### Crystals of space group P3m1 compared by volume per atom, formation energy and density

Listed below are 8 crystals of space group P3m1 together with their volume per atom, formation energy and density, as calculated in the unnamed code at the r2SCAN level. The mean atomic mass is simply read off from the formula of each crystal, not obtained from the calculations. Calculations of this kind do not show whether all of these crystals can actually be made, and some of them exist only on paper.

```
crystal,volume per atom (Å³),formation energy (eV/atom),mean atomic mass (u),density (g/cm³)
InAu2Sn,23.905,-0.04,157,10.9
Cu2Au4Pd3Sn3,19.486,0.05,133,11.3
ZrWSi,18.203,0.06,101,9.2
TiAlCu,14.643,-0.06,46,5.2
Ta3Nb3C4,13.347,-0.46,87,10.8
Ti2Ta2CN,13.158,-1.00,81,10.2
Ti3Al2MoN2,13.016,-1.05,40,5.1
HfTaNbC3,11.578,-0.88,81,11.7
```

The formation energy and the volume per atom tend to rise together: a higher formation energy mostly goes with a larger volume per atom. Compare ZrWSi with InAu2Sn. The formation energy is 0.06 eV/atom for ZrWSi and -0.04 eV/atom for InAu2Sn, so ZrWSi has the higher formation energy, but its volume per atom is smaller: 18.203 Å³ against 23.905 Å³. The volume per atom ranges from 11.578 Å³ for HfTaNbC3 up to 23.905 Å³ for InAu2Sn.